### Single layers: electron affinity, band gap, energy above the bulk and mean nearest-neighbour distance

This page collects electron affinity, band gap, energy above the bulk and mean nearest-neighbour distance for 11 single layers. All values come from r2SCAN+rVV10 calculations in VASP 6.6.1.

```
crystal  electron affinity (eV)  band gap (eV)  energy above the bulk (J/m²)  mean nearest-neighbour distance (Å)
PdN2O6                    5.373           1.95                         0.378                               1.3360
B2O3                      1.179           6.28                         0.299                               1.3663
SiC                       2.338           2.85                         0.401                               1.7761
TlF                       2.111           3.98                         0.323                               2.4225
CoCl2                     5.389           1.51                         0.225                               2.4272
WMoSe4                    3.870           1.59                         0.357                               2.5295
MoSe2                     4.014           1.57                         0.359                               2.5297
NiBr2                     4.867           1.75                         0.229                               2.5379
Mg3ICl5                   1.706           5.82                         0.145                               2.5393
SnSe2                     5.239           1.10                         0.269                               2.7087
CdI2                      3.751           2.89                         0.190                               3.0015
```

Most crystals that have a larger band gap show a smaller electron affinity. One departure is seen for PdN2O6, whose band gap of 1.95 eV is larger than the 1.57 eV of MoSe2, while its electron affinity of 5.373 eV is larger than the 4.014 eV of MoSe2. For electron affinity, the values run between 1.179 eV for B2O3 and 5.389 eV for CoCl2.